For this part of the report we calculated the volume per atom and density of 13 crystals that contain tellurium using PBE+D3(BJ) in VASP, and the results are collected in the table. The mean atomic mass column is simply worked out from each formula.

```json
[
  {"crystal": "PtTe2 (CdI2 type)", "volume per atom (Å³)": 24.12, "density (g/cm³)": 10.3, "mean atomic mass (u)": 150.1},
  {"crystal": "SnTe (P4/mmm)", "volume per atom (Å³)": 28.00, "density (g/cm³)": 7.3, "mean atomic mass (u)": 123.2},
  {"crystal": "NbTe (WC type)", "volume per atom (Å³)": 20.85, "density (g/cm³)": 8.8, "mean atomic mass (u)": 110.3},
  {"crystal": "MoTe2 (CdI2 type)", "volume per atom (Å³)": 24.38, "density (g/cm³)": 8.0, "mean atomic mass (u)": 117.0},
  {"crystal": "AlTlTeO2 (R3m)", "volume per atom (Å³)": 16.84, "density (g/cm³)": 7.7, "mean atomic mass (u)": 78.2},
  {"crystal": "TiTe2 (R-3m)", "volume per atom (Å³)": 26.08, "density (g/cm³)": 6.4, "mean atomic mass (u)": 101.0},
  {"crystal": "RbTe4 (P4/mmm)", "volume per atom (Å³)": 36.92, "density (g/cm³)": 5.4, "mean atomic mass (u)": 119.2},
  {"crystal": "GaGeTe (P6_3mc)", "volume per atom (Å³)": 27.54, "density (g/cm³)": 5.4, "mean atomic mass (u)": 90.0},
  {"crystal": "TaTe (CsCl type)", "volume per atom (Å³)": 19.28, "density (g/cm³)": 13.3, "mean atomic mass (u)": 154.3},
  {"crystal": "MoTe2 (P-1)", "volume per atom (Å³)": 24.13, "density (g/cm³)": 8.1, "mean atomic mass (u)": 117.0},
  {"crystal": "HfTeSe (P3m1)", "volume per atom (Å³)": 26.47, "density (g/cm³)": 8.1, "mean atomic mass (u)": 128.4},
  {"crystal": "Na2Te (antifluorite)", "volume per atom (Å³)": 30.78, "density (g/cm³)": 3.1, "mean atomic mass (u)": 57.9},
  {"crystal": "NbTe2 (C2/m)", "volume per atom (Å³)": 24.97, "density (g/cm³)": 7.7, "mean atomic mass (u)": 116.0}
]
```

The volume per atom ranges from 16.84 Å³ for AlTlTeO2 up to 36.92 Å³ for RbTe4. In general, the density goes down as the volume per atom goes up, although not in every case.

One case that goes against this is PtTe2 compared with AlTlTeO2. With a volume per atom of 24.12 Å³ against 16.84 Å³, PtTe2 has the larger volume per atom, but its density of 10.3 g/cm³ is higher than the 7.7 g/cm³ of AlTlTeO2. Density is the mean atomic mass over the volume per atom. For PtTe2 the volume per atom is larger than for AlTlTeO2, but the mean atomic mass is also larger (150.1 u against 78.2 u), and this explains why PtTe2 ends up denser.